This table covers 9 fluorine-doped crystals. Their gap between filled and empty levels and maximum atomic spin moment were obtained from calculations with HSE06@PBE in GPAW 26.7.0. The crystal structures were relaxed beforehand with PBEsol.

```
crystal	crystal structure	defect	gap between filled and empty levels (eV)	max. spin moment of an atom (μB)
Y2TaNbO8	C2	F-doped, cell of 24 atoms	1.2	0.489
LaNbO4	C2/c	F-doped, cell of 24 atoms	1.2	0.445
LiTaO3	Cmcm	F-doped, cell of 30 atoms	1.0	0.262
LiAsO3	R-3	F-doped, cell of 40 atoms	1.5	0.244
CsHSO4	P2_1/c	F-doped, cell of 28 atoms	2.8	0.242
Li3AsO4	Pmn2_1	F-doped, cell of 32 atoms	2.0	0.224
SiGeN2O	Cc	F-doped, cell of 30 atoms	1.7	0.218
GeO2	P4_12_12	F-doped, cell of 24 atoms	1.6	0.216
LaB2ClO4	P-1	F-doped, cell of 32 atoms	3.3	0.151
```

Where the maximum atomic spin moment is larger, the gap between filled and empty levels is usually smaller. One departure from the trend concerns F-doped CsHSO4 and F-doped GeO2. The maximum atomic spin moment is 0.242 μB for F-doped CsHSO4 and 0.216 μB for F-doped GeO2, while the gap between filled and empty levels is 2.8 eV and 1.6 eV respectively, so the gap between filled and empty levels of F-doped CsHSO4 is larger. F-doped LaB2ClO4 shows the largest gap between filled and empty levels in the table (3.3 eV), while F-doped LiTaO3 shows the smallest gap between filled and empty levels (1.0 eV).